## Crystals of three elements: density, mean nearest-neighbour distance and band gap

The following table contains calculated density, mean nearest-neighbour distance and band gap for 11 crystals of three elements. The calculations used BLYP as implemented in SIESTA.

```
crystal           structure  density (g/cm³)  mean nearest-neighbour distance (Å)  band gap (eV)
Al2BN3               P6_3mc              3.1                               1.7473          4.423
ZrHfO4                P-4m2              7.8                               2.0825          4.152
InHO                   Fddd              5.6                               2.0825          1.874
TiMo3N4                P2/m              7.8                               2.1873          0.000
ZrMo3N4                P2/m              8.1                               2.2256          0.000
HfMo3N4                P2/m              9.8                               2.2313          0.000
HfGeO3     cubic perovskite              7.0                               2.2440          1.346
Zn2PCl                P-4m2              3.0                               2.5078          0.164
Lu3InC                Pm-3m              9.6                               2.6155          0.000
Ti3Nb2Ru5              P2/m              8.8                               2.6975          0.000
Rb3ScCl6              Fm-3m              2.4                               2.8630          3.915
```

Of the crystals listed, HfMo3N4 has the highest density (9.8 g/cm³) and Rb3ScCl6 the lowest (2.4 g/cm³). The density tends to fall as the band gap rises across the table. Contrary to this tendency, the density of ZrHfO4 (7.8 g/cm³) is higher than that of Zn2PCl (3.0 g/cm³), even though the band gap of ZrHfO4 (4.152 eV) is larger than that of Zn2PCl (0.164 eV). The 3 crystals that contain molybdenum have a mean density of 8.6 g/cm³, the others a mean of 5.9 g/cm³. Moving one element down its group gives the series TiMo3N4 7.8 g/cm³, ZrMo3N4 8.1 g/cm³, HfMo3N4 9.8 g/cm³, along which the density rises throughout.